### Calculated maximum atomic spin moment, work function and mean nearest-neighbour distance for films that contain oxygen

Computed values of the maximum atomic spin moment, work function and mean nearest-neighbour distance are given for 9 films that contain oxygen. We used LDA within the unnamed code.

| crystal | crystal structure | film | max. spin moment of an atom (μB) | work function (eV) | mean nearest-neighbour distance (Å) |
|---|---|---|---|---|---|
| MnO2(100) | Pnma | 9.0 Å | 2.346 | 6.78 | 1.813 |
| Mn2SO3(100) | – | 9 Å, S at the surface | 2.364 | 6.01 | 1.893 |
| Cd3CuO4(10-10) | – | 12 Å, Cu at the surface | 0.254 | 5.97 | 2.024 |
| Mn2SeO3(100) | – | 9 Å, Se at the surface | 2.290 | 5.40 | 1.927 |
| Hf2V2SeO7(010) | – | 13 Å, Se at the surface | 1.056 | 5.35 | 1.981 |
| TiVO4(010) | Cmmm | 6.4 Å | 0.677 | 5.31 | 1.819 |
| HfVO4(010) | – | 13 Å, O at the surface | 0.871 | 5.17 | 1.909 |
| Li2FeNiO4(100) | I-4m2 | 5.9 Å | 2.666 | 4.42 | 1.881 |
| TiAlO3(11-20) | R3c | 7.4 Å | 0.718 | 3.96 | 1.846 |

The maximum atomic spin moment spans from 0.254 μB for Cd3CuO4(10-10) to 2.666 μB for Li2FeNiO4(100). No systematic dependence of the mean nearest-neighbour distance on the maximum atomic spin moment appears in these data. We separate the 3 crystals that contain manganese from the rest. Their mean maximum atomic spin moment is 2.333 μB, against 1.040 μB for the others.